Here we look at 11 crystals that contain yttrium. For each one, the band gap and formation energy were computed with PBEsol, using the unnamed code, and the results are collected in the table. It is common for PBEsol to give band gaps below the measured values.

| crystal | structure | band gap (eV) | formation energy (eV/atom) |
|---|---|---|---|
| YPO4 | I4_1/amd | 6.0 | -3.1248 |
| Y2ScAlO6 | C2/m | 4.2 | -3.4726 |
| YNbO4 | I4_1/a | 3.9 | -3.2452 |
| YScNb2O8 | I-4 | 3.5 | -3.1738 |
| LiYRhSb | F-43m | 0.8 | -0.8712 |
| YN | P6_3/mmc | 0.6 | -1.7228 |
| Y3O | P6_322 | 0.0 | -1.4575 |
| YC2 | I4/mmm | 0.0 | -0.2328 |
| YPd2Ge2 | I4/mmm | 0.0 | -0.8601 |
| Y2CuO4 | I4/mmm | 0.0 | -2.7655 |
| Y3InN | Pm-3m | 0.0 | -1.1246 |

As a rough rule, crystals with a higher formation energy tend to have a smaller band gap. The trend breaks for LiYRhSb and Y2CuO4: LiYRhSb has a higher formation energy (-0.8712 eV/atom, against -2.7655 eV/atom for Y2CuO4), but the band gap of LiYRhSb is larger, at 0.8 eV against 0.0 eV. Even with nearly equal formation energy, at -3.1248 eV/atom for YPO4 and -3.1738 eV/atom for YScNb2O8, the two crystals differ clearly in band gap, which is 6.0 eV and 3.5 eV.